The band gaps of crystals of space group Pmm2

The table below lists the calculated band gaps of 13 crystals of space group Pmm2, obtained with HSEsol in VASP. Before these calculations, all structures were relaxed with rev-vdW-DF2. The mean atomic mass in the table requires no calculation, since it follows from the formula.

<table>
<tr><th>crystal</th><th>mean atomic mass (u)</th><th>band gap (eV)</th></tr>
<tr><td>Cr4Se3Cl4O</td><td>50</td><td>0.000</td></tr>
<tr><td>WTe3O12</td><td>47</td><td>0.000</td></tr>
<tr><td>Pb4TeSe2S</td><td>143</td><td>0.518</td></tr>
<tr><td>GaB3As2N2</td><td>35</td><td>0.865</td></tr>
<tr><td>AlB3As2N2</td><td>30</td><td>0.917</td></tr>
<tr><td>NbReW2S8</td><td>75</td><td>1.208</td></tr>
<tr><td>CrGaS2I2</td><td>73</td><td>1.280</td></tr>
<tr><td>WMo3Se8</td><td>92</td><td>1.344</td></tr>
<tr><td>CrGaS2Cl2</td><td>43</td><td>1.359</td></tr>
<tr><td>Cr4S3Cl4O</td><td>38</td><td>1.394</td></tr>
<tr><td>CrGaS2Br2</td><td>58</td><td>1.486</td></tr>
<tr><td>NbPb2BiO6</td><td>81</td><td>2.175</td></tr>
<tr><td>ScNbPb2O6</td><td>65</td><td>3.457</td></tr>
</table>

We find no consistent pattern linking the band gap to the mean atomic mass in this table. Taken as a group, the 3 crystals that contain niobium show a mean band gap of 2.280 eV. For the remaining crystals the mean is 0.916 eV.